## Results for crystals that contain silver: minimum direct gaps

The table lists the minimum direct gaps of 6 crystals that contain silver, calculated with LDA in GPAW. These calculations started from structures that had already been relaxed with r2SCAN+D3(BJ). The mean atomic mass required no calculation. It was determined from the formula of each crystal.

| crystal | structure | minimum direct gap (eV) | mean atomic mass (u) |
|---|---|---|---|
| AgBiP2Se6 | R-3 | 1.20 | 85.26 |
| NbAgSe2O7 | Cmcm | 1.51 | 42.79 |
| AgBiSCl2 | Cmcm | 0.91 | 83.96 |
| Ag2IBr | P6_3mc | 0.87 | 105.64 |
| AgNO2 | Imm2 | 1.42 | 38.47 |
| MgAg2F12 | P-4m2 | 0.56 | 31.20 |

No clear relation between mean atomic mass and minimum direct gap was seen in this table. At 1.51 eV, NbAgSe2O7 showed the largest minimum direct gap of the table. MgAg2F12 showed the smallest minimum direct gap, at 0.56 eV.